Band gap and ionisation energy for a set of films that contain potassium

For each of 17 films that contain potassium, the table shows the band gap and ionisation energy. These figures were computed with LDA, using GPAW 26.7.0. Relaxation of the structures was done earlier, using PBEsol.

| crystal | crystal structure | film | band gap (eV) | ionisation energy (eV) |
|---|---|---|---|---|
| KSbF6(001) | Fm-3m | 13.6 Å | 5.185 | 9.9 |
| CsKPtC2(11-20) | – | 10 Å, Cs at the surface | 0.877 | 2.2 |
| K2GeF6(10-10) | P-3m1 | 19.5 Å | 5.809 | 7.7 |
| K2PtC2(11-20) | – | 10 Å, K at the surface | 0.587 | 2.6 |
| KClO3(010) | – | 8 Å, O at the surface | 4.946 | 6.9 |
| RbKZn2P2(11-20) | – | 8 Å, Rb at the surface | 1.083 | 3.5 |
| KNaZn2P2(11-20) | – | 8 Å, Na at the surface | 1.355 | 4.9 |
| Cs2RbKS6(010) | Cm | 7.6 Å | 1.544 | 4.6 |
| K3S2Cl3O7(010) | – | 8 Å, S at the surface | 3.306 | 6.3 |
| KZnP(11-20) | – | 8 Å, K at the surface | 1.230 | 4.0 |
| KHgSe(001) | – | 7 Å, K at the surface | 0.897 | 3.6 |
| K3Se2Cl3O7(010) | – | 8 Å, Se at the surface | 2.316 | 6.0 |
| CsKZn2P2(11-20) | – | 8 Å, Cs at the surface | 1.064 | 3.2 |
| K2HgO2(110) | I4/mmm | 8.3 Å | 2.200 | 4.5 |
| KNa2H3S3(100) | – | 11 Å, K at the surface | 2.714 | 4.0 |
| KF(001) | rock salt | 5.3 Å | 5.338 | 6.4 |
| K2Tl3I5(110) | – | 15 Å, K at the surface | 1.756 | 5.0 |

- Among these crystals, KSbF6(001) has the highest ionisation energy (9.9 eV) and CsKPtC2(11-20) the lowest ionisation energy (2.2 eV).
- There is a broad trend in the table. A larger band gap tends to go with a higher ionisation energy, though not in every case.
- Compare KNa2H3S3(100) with KNaZn2P2(11-20). With 2.714 eV against 1.355 eV, KNa2H3S3(100) has the larger band gap. Its ionisation energy, however, is lower, at 4.0 eV against 4.9 eV.
- Crystals that contain fluorine, 3 in all, average 8.0 eV in ionisation energy, against 4.4 eV for the rest.